**Table of outward shift of the neighbours and maximum shift of a host atom: point defects in crystals that contain gallium**

Calculated with PET-MAD-S 1.6 in UPET, the outward shift of the neighbours and maximum shift of a host atom of 9 point defects in crystals that contain gallium are listed here.

```
crystal     crystal structure                                                               defect  mean outward shift of neighbours (Å)  max. shift of a host atom (Å)
Al2GaSb3                 P3m1                           Al vacancy (site 2 of 2), cell of 23 atoms                                 -0.21                           0.26
AlGa2Sb3                 Imm2                 Sb vacancy (next to 1 Al and 3 Ga), cell of 29 atoms                                 -0.24                           0.60
Ga3InAs2P2                 Pm                   Ga-on-In antisite (next to 4 As), cell of 32 atoms                                 -0.14                           0.15
AlGa2InSb4                R3m                    Al-on-Ga antisite (site 1 of 2), cell of 32 atoms                                  0.00                           0.01
Th2Ga                  I4/mcm                                         Ga vacancy, cell of 23 atoms                                 -0.02                           0.09
GaAlSb2                    Cm                    Al-on-Ga antisite (site 1 of 3), cell of 36 atoms                                  0.00                           0.01
Al5Ga2InN8              P-42m                    In-on-Al antisite (site 2 of 2), cell of 32 atoms                                  0.19                           0.19
Ga2InAs2P                Imm2                                   Ga-on-P antisite, cell of 30 atoms                                  0.02                           0.08
GaSb                    I-4m2  Sb vacancy, +3% biaxial strain in the (001) plane, cell of 31 atoms                                 -0.15                           0.58
```

The In-on-Al antisite in Al5Ga2InN8 has the largest outward shift of the neighbours in the table, 0.19 Å. The smallest belongs to the Sb vacancy in AlGa2Sb3, with -0.24 Å. Crystals with a larger maximum shift of a host atom mostly have a smaller outward shift of the neighbours. The In-on-Al antisite in Al5Ga2InN8 and the Al-on-Ga antisite in AlGa2InSb4 go against this tendency. The maximum shift of a host atom of the In-on-Al antisite in Al5Ga2InN8 is 0.19 Å and that of the Al-on-Ga antisite in AlGa2InSb4 is 0.01 Å, but the outward shift of the neighbours of the In-on-Al antisite in Al5Ga2InN8, 0.19 Å, is larger than that of the Al-on-Ga antisite in AlGa2InSb4, 0.00 Å. Mean outward shift of the neighbours: 0.02 Å for the 4 crystals that contain indium, -0.12 Å for the others.